The table lists 8 films that contain sodium with their ionisation energy, electron affinity and minimum direct gap. We calculate all values with LDA in CP2K 2026.2. PBEsol provides the relaxed structures. The calculations here start from them.

| crystal | crystal structure | film | ionisation energy (eV) | electron affinity (eV) | minimum direct gap (eV) |
|---|---|---|---|---|---|
| NaBiTe2(11-20) | R3m | 5.2 Å | 5.5 | 4.5 | 0.998 |
| Na3AsS4(001) | I-43m | 17.5 Å | 5.9 | 4.5 | 1.414 |
| NaSbTe2(11-20) | R-3m | 8.7 Å | 4.8 | 4.0 | 1.029 |
| NaLaCd4P4(100) | P2/m | 7.0 Å | 4.6 | 3.7 | 0.881 |
| NaSnN(11-20) | P6_3mc | 5.0 Å | 3.9 | 3.5 | 0.383 |
| NaBS2(010) | P2_1/c | 8.2 Å | 5.1 | 3.1 | 2.042 |
| NaTlGeF6(110) | F-43m | 8.8 Å | 7.9 | 2.8 | 5.203 |
| K3Na2Cl5(010) | Immm | 12.1 Å | 6.5 | 1.7 | 4.774 |

The ionisation energy of NaTlGeF6(110) is 7.9 eV. This is the highest value here. The lowest value belongs to NaSnN(11-20), at 3.9 eV. The table shows a trend. The ionisation energy is usually higher in crystals whose minimum direct gap is larger. NaBiTe2(11-20) has a minimum direct gap of 0.998 eV and an ionisation energy of 5.5 eV. NaSbTe2(11-20) has a larger minimum direct gap, 1.029 eV. Its ionisation energy, 4.8 eV, is nonetheless lower. This pair goes against the trend.